Using PBE+U as implemented in Quantum ESPRESSO, the minimum direct gaps were computed for 10 crystals of three elements. The table summarizes these values. The crystal structures were relaxed beforehand with a different method, LDA. The column for mean atomic mass comes from the chemical formula alone and not from the calculations.

\begin{tabular}{lrrr}
\hline
crystal & structure & minimum direct gap (eV) & mean atomic mass (u) \\
\hline
LiAlO2 & R-3m & 4.22 & 16.48 \\
MgTiO3 & P4mm & 3.82 & 24.03 \\
AlCuO2 & R-3m & 3.29 & 30.63 \\
MgZnO2 & P4/mmm & 3.27 & 30.42 \\
AlAgO2 & R-3m & 2.88 & 41.71 \\
MgZrO3 & P4mm & 2.49 & 32.71 \\
MgHfO3 & P4mm & 2.38 & 50.16 \\
AlAuO2 & R-3m & 1.87 & 63.99 \\
MgSnO3 & P4mm & 1.61 & 38.20 \\
Cu2HgO4 & I4\_1/amd & 1.25 & 55.95 \\
\hline
\end{tabular}

A higher mean atomic mass usually goes together with a smaller minimum direct gap in this table. The comparison of MgHfO3 with MgSnO3 runs against this pattern. Although MgHfO3 has a higher mean atomic mass (50.16 u versus 38.20 u), its minimum direct gap of 2.38 eV is larger than that of MgSnO3 (1.61 eV). The minimum direct gap ranges from 1.25 eV for Cu2HgO4 to 4.22 eV for LiAlO2.